Listed below are the calculated distance to the site's neighbours and maximum gap near the Fermi level of 12 point defects in crystals that contain yttrium. The calculations were done with r2SCAN in the unnamed plane-wave code.

| crystal | crystal structure | defect | mean distance to neighbours (Å) | max. gap near the Fermi level (eV) |
|---|---|---|---|---|
| LaY3O6 | P3m1 | Ca-doped, cell of 40 atoms | 2.314 | 4.503 |
| KY2CuS4 | Cmcm | Pb-doped, cell of 32 atoms | 2.671 | 1.081 |
| LuYGa2O6 | Imm2 | 16.7% Cl | 2.617 | 2.596 |
| Y6ScGaN8 | C2/m | 12.5% O | 2.535 | 1.018 |
| YSc4InN6 | Cm | Ti-doped, cell of 24 atoms | 2.197 | 0.897 |
| YBi2BrO4 | P4/mmm | I-doped, cell of 32 atoms | 3.727 | 1.822 |
| YTaO4 | C2/c | Mo-doped, cell of 24 atoms | 1.874 | 2.389 |
| La2Lu2Y2O9 | P3m1 | N-doped, cell of 45 atoms | 2.294 | 3.606 |
| Cs2LiYCl6 | Fm-3m | Rb-doped, cell of 40 atoms | 3.676 | 5.463 |
| LaYO3 | P-3m1 | 16.7% F | 2.320 | 3.758 |
| Y2Sc2InN5 | R3m | C-doped, cell of 30 atoms | 2.385 | 0.736 |
| YGaO3 | Pnma | Al-doped, cell of 40 atoms | 1.930 | 5.016 |

The largest distance to the site's neighbours in the table belongs to I-doped YBi2BrO4, with 3.727 Å, and the smallest distance to the site's neighbours to Mo-doped YTaO4, with 1.874 Å. For these crystals, the maximum gap near the Fermi level and the distance to the site's neighbours appear to vary independently of each other.